# Computed gap between filled and empty levels and maximum atomic spin moment across point defects in crystals that contain sulfur

This table contains 16 point defects in crystals that contain sulfur and their gap between filled and empty levels and maximum atomic spin moment, each calculated with PBE0 in VASP. The geometries used here had been relaxed with PBE.

| crystal | crystal structure | defect | gap between filled and empty levels (eV) | max. spin moment of an atom (μB) |
|---|---|---|---|---|
| KFeS2 | C2/c | Se-doped, cell of 32 atoms | 3.3 | 3.54 |
| NbTl3Se2S2 | Fmm2 | S vacancy, cell of 31 atoms | 1.8 | 1.35 |
| CdS | wurtzite | Au-doped, −0.8% biaxial strain in the (0001) plane, cell of 36 atoms | 1.3 | 0.28 |
| GeSnTeS | R3m | Al-doped, cell of 28 atoms | 1.1 | 0.12 |
| Cd2SeS | P3m1 | Au-doped, cell of 36 atoms | 1.0 | 0.22 |
| Cd4TeSe2S | Pm | Cd vacancy (site 3 of 4), cell of 31 atoms | 0.8 | 0.00 |
| MnZnS2 | Cm | Zn interstitial, cell of 33 atoms | 0.8 | 4.41 |
| Pb6SeS5 | P-3m1 | 5.56% Cu | 0.4 | 0.05 |
| KLuS2 | R-3m | 14.3% Sr | 0.3 | 0.06 |
| BaS | rock salt | Li interstitial, cell of 33 atoms | 0.1 | 0.01 |
| ZnS | P6_3mc | Sb-doped, cell of 32 atoms | 0.0 | 0.29 |
| AlInS3 | R-3 | In vacancy, cell of 29 atoms | 0.0 | 0.41 |
| KYS2 | R-3m | 12.5% As | 0.0 | 0.34 |
| Mg4Te2SeS | Pm | P-doped, cell of 32 atoms | 0.0 | 0.15 |
| Mg2SeS | F-43m | P-doped, cell of 32 atoms | 0.0 | 0.32 |
| ZnCd2SeS2 | P3m1 | 12.5% As | 0.0 | 0.30 |

The maximum atomic spin moment ranges from 0.00 μB for the Cd vacancy in Cd4TeSe2S to 4.41 μB for the Zn interstitial in MnZnS2. Sorting by the gap between filled and empty levels does not bring the maximum atomic spin moment into any recognizable order.